Calculated mean nearest-neighbour distance, work function, surface energy and density of states near the Fermi level for films that contain lanthanum

Below are 15 films that contain lanthanum. For each, mean nearest-neighbour distance, work function, surface energy and density of states near the Fermi level were computed with PBEsol in the unnamed code.

```
crystal         crystal structure    film  mean nearest-neighbour distance (Å)  work function (eV)  surface energy (J/m²)  DOS within 0.2 eV of the Fermi level (states/eV per atom)
La2Co3(110)                  Cmce   4.3 Å                                2.552                 2.3                    1.0                                                        0.9
LaSe(110)               rock salt   8.5 Å                                2.951                 2.5                    1.0                                                        0.7
SrLa(11-20)               WC type   3.9 Å                                3.728                 2.6                    0.7                                                        2.4
La2InNi2(100)              P4/mbm  15.0 Å                                2.698                 2.7                    1.2                                                        0.7
La3Sc(100)                   Imm2   7.2 Å                                3.339                 2.9                    0.9                                                        1.7
LaLu(11-20)               WC type   8.9 Å                                3.413                 3.0                    1.0                                                        1.8
LaCoSi(100)                P4/nmm  10.0 Å                                2.450                 3.0                    1.3                                                        0.6
LaRhSi(001)                 P2_13   9.5 Å                                2.485                 3.3                    1.5                                                        0.8
La2Al2I(11-20)           P6_3/mmc   8.7 Å                                2.953                 3.4                    1.0                                                        0.8
LaTiGe2(001)                 Cmcm   8.3 Å                                2.692                 3.5                    1.4                                                        1.1
LaNiBP(100)                P4/nmm   8.1 Å                                2.144                 3.6                    1.3                                                        0.4
LaYAl6(11-20)               P-6m2  16.1 Å                                2.827                 3.7                    1.3                                                        0.4
LaPt2SiGe(010)               Pmm2  10.8 Å                                2.572                 4.1                    1.2                                                        0.5
LaCo2Ge2(100)              I4/mmm   8.0 Å                                2.419                 4.1                    1.5                                                        0.7
LaCuAuGe2(100)              I-4m2   4.3 Å                                2.583                 4.1                    1.2                                                        0.4
```

No crystal in the table exceeds SrLa(11-20) in mean nearest-neighbour distance, at 3.728 Å. None falls below LaNiBP(100), at 2.144 Å. Mean nearest-neighbour distance and surface energy run in opposite directions, as a rule. A larger mean nearest-neighbour distance mostly comes with a lower surface energy. One exception is LaYAl6(11-20). Its mean nearest-neighbour distance is larger than that of La2Co3(110), 2.827 Å against 2.552 Å. Yet its surface energy is higher, 1.3 J/m² against 1.0 J/m². LaRhSi(001) and LaNiBP(100) likewise go against the tendency. With 2.485 Å, LaRhSi(001) has the larger mean nearest-neighbour distance of the two. LaNiBP(100) has 2.144 Å. Yet the surface energy of LaRhSi(001), 1.5 J/m², is higher than that of LaNiBP(100), 1.3 J/m².